Screening crystals of space group P3m1 by maximum zone-centre phonon frequency without LO shift, elastic constant C33, bulk modulus and elastic constant C11

This screening covered 11 crystals of space group P3m1. Their maximum zone-centre phonon frequency without LO shift, elastic constant C33, bulk modulus and elastic constant C11 were computed with PET-MAD-S 1.6 in UPET 0.3.1 and are collected in the table.

```
crystal      max. phonon at Γ, no LO shift (cm⁻¹)  C33 (GPa)  bulk modulus (GPa)  C11 (GPa)
VWCN                                        674.1      437.5               291.3      419.1
TaMo2CN2                                    682.6      600.9               267.7      472.1
Al3CuPt                                     377.6      310.0               125.2      227.4
Si5Ge6C                                     652.2      207.5                85.7      153.2
AuPdSnBi                                    173.5      122.7                76.9       88.0
Ga2BSb2As                                   592.5      152.3                65.7      124.2
Al3In3Sb5As                                 326.3       96.3                48.6       83.1
Ca2AsCl                                     244.0       64.7                36.0       62.4
Na2LiBr2Cl                                  299.0       44.3                25.4       38.0
Cd2PI                                       305.5       28.3                24.9       61.4
K2Mg2SbP                                    314.7       34.0                23.1       60.0
```

In this set, a higher bulk modulus generally comes with a higher elastic constant C33, although the relation is not strict. Compare VWCN and TaMo2CN2. The bulk modulus of VWCN (291.3 GPa) is higher than that of TaMo2CN2 (267.7 GPa), but the elastic constant C33 of VWCN (437.5 GPa) is lower than that of TaMo2CN2 (600.9 GPa). If we split the table into crystals that contain carbon and those that do not, the 3 in the first group have a mean elastic constant C33 of 415.3 GPa and the rest a mean of 106.6 GPa. At the two ends of the elastic constant C33 range stand TaMo2CN2, at the top with 600.9 GPa, and Cd2PI, at the bottom with 28.3 GPa.